### Films with (111) faces and their calculated ionisation energy and band gap

The following values are calculated, not measured: ionisation energy and band gap for 8 films with (111) faces, obtained with PBE in VASP 6.6.1.

```
crystal     crystal structure              film  ionisation energy (eV)  band gap (eV)
Si(111)               diamond  18.9 Å, H-capped                     4.7          0.857
CdF2(111)            fluorite             9.5 Å                     8.3          3.067
BaF2(111)            fluorite            14.5 Å                     7.2          6.084
SrF2(111)            fluorite            13.5 Å                     7.7          6.298
Mg2Ge(111)       antifluorite             7.4 Å                     3.4          0.689
Li2O(111)        antifluorite            10.7 Å                     3.9          2.949
C(111)                diamond  16.5 Å, H-capped                     3.5          2.642
Ge(111)               diamond  10.0 Å, H-capped                     4.5          0.336
```

At the upper end of the band gap values is SrF2(111) with 6.298 eV. At the lower end is Ge(111) with 0.336 eV. On the whole, the ionisation energy follows the band gap: where the band gap is larger, the ionisation energy is usually higher too. An exception is Li2O(111): its band gap (2.949 eV) is larger than that of Si(111) (0.857 eV), yet its ionisation energy (3.9 eV) is lower than that of Si(111) (4.7 eV). C(111) and Ge(111) form a further exception: C(111) has the larger band gap (2.642 eV against 0.336 eV), yet its ionisation energy of 3.5 eV is lower than the 4.5 eV of Ge(111). Averaged over the 3 crystals that contain fluorine, the band gap is 5.150 eV. For the rest of the table the mean is 1.495 eV.